## Computed volume per atom and shear modulus of crystals of space group P-3m1

We computed volume per atom and shear modulus with PET-OMAD-S in UPET 0.3.1 for 11 crystals of space group P-3m1, and the table gives the results.

```
crystal,volume per atom (Å³),shear modulus (GPa)
SrMg2Si2,25.479,12.6
HfNb2,18.664,18.8
Y3Mg2Tl,26.177,20.2
Y3Mg2In,26.026,20.5
Ge3SnSb4,24.894,21.8
AlIn2As3,21.052,28.3
BaCd2P2,24.751,32.1
AlIn2Ni3,13.925,38.8
Ti3Ta3Cu2Ru4,14.685,42.5
HfNbAlC,15.293,95.4
YNbBe2SiGe,14.910,110.4
```

The shear modulus and the volume per atom tend to move in opposite directions: where the shear modulus is higher, the volume per atom is mostly smaller. Look at Ge3SnSb4 and HfNb2 to see that the rule is not strict: Ge3SnSb4 has a higher shear modulus (21.8 GPa against 18.8 GPa), but a larger volume per atom (24.894 Å³ against 18.664 Å³). The same thing happens with Y3Mg2Tl and SrMg2Si2. Here Y3Mg2Tl has the higher shear modulus, 20.2 GPa against 12.6 GPa, yet its volume per atom is larger: 26.177 Å³ for Y3Mg2Tl and 25.479 Å³ for SrMg2Si2.